Quantum ESPRESSO calculations at the r2SCAN level were carried out for 17 crystals of two elements, and the resulting Fermi velocity and density of states near the Fermi level are tabulated below. The crystal structures were relaxed beforehand with PBEsol. Unlike the other values, the mean atomic mass follows from the chemical formula.

```
crystal             mean atomic mass (u)  mean Fermi velocity (×10⁵ m/s)  DOS within 0.2 eV of the Fermi level (states/eV per atom)
AgMo3 (P4/mmm)                      98.9                           3.497                                                       0.89
NbRu (P4/mmm)                       97.0                           4.985                                                       1.07
FeSi (P6_3/mmc)                     42.0                           4.165                                                       0.63
VAl (WC type)                       39.0                           3.953                                                       0.55
NbP (rock salt)                     61.9                           7.331                                                       0.69
CoO (rock salt)                     37.5                           0.912                                                       1.76
LiPd (WC type)                      56.7                           7.958                                                       0.30
NbP (zinc blende)                   61.9                           3.140                                                       1.01
LiAl3 (Cu3Au type)                  22.0                          12.590                                                       0.29
TcO2 (fluorite)                     43.0                           1.772                                                       1.25
MoB2 (P6/mmm)                       39.2                           6.771                                                       0.47
TaC (zinc blende)                   96.5                           6.973                                                       0.36
CoCu (NiAs type)                    61.2                           5.049                                                       0.56
CoPt (P4/mmm)                      127.0                           4.625                                                       0.75
HfN (rock salt)                     96.2                          11.279                                                       0.29
TiP2 (P6/mmm)                       36.6                           5.611                                                       0.68
NiRu3 (Pmmm)                        90.5                           3.938                                                       1.15
```

Where the Fermi velocity is higher, the density of states near the Fermi level is, as a rule, lower. An exception is formed by NbP (rock salt) and VAl: the Fermi velocity of NbP (rock salt) (7.331 ×10⁵ m/s) is higher than that of VAl (3.953 ×10⁵ m/s), yet its density of states near the Fermi level (0.69 states/eV per atom) is higher than that of VAl (0.55 states/eV per atom). A further exception is given by NbRu and AgMo3. The Fermi velocity of NbRu (4.985 ×10⁵ m/s) is higher than that of AgMo3 (3.497 ×10⁵ m/s), yet the density of states near the Fermi level of NbRu (1.07 states/eV per atom) is higher than that of AgMo3 (0.89 states/eV per atom). The Fermi velocity of VAl (3.953 ×10⁵ m/s) is nearly the same as that of NiRu3 (3.938 ×10⁵ m/s), but the density of states near the Fermi level differs clearly: 0.55 states/eV per atom against 1.15 states/eV per atom.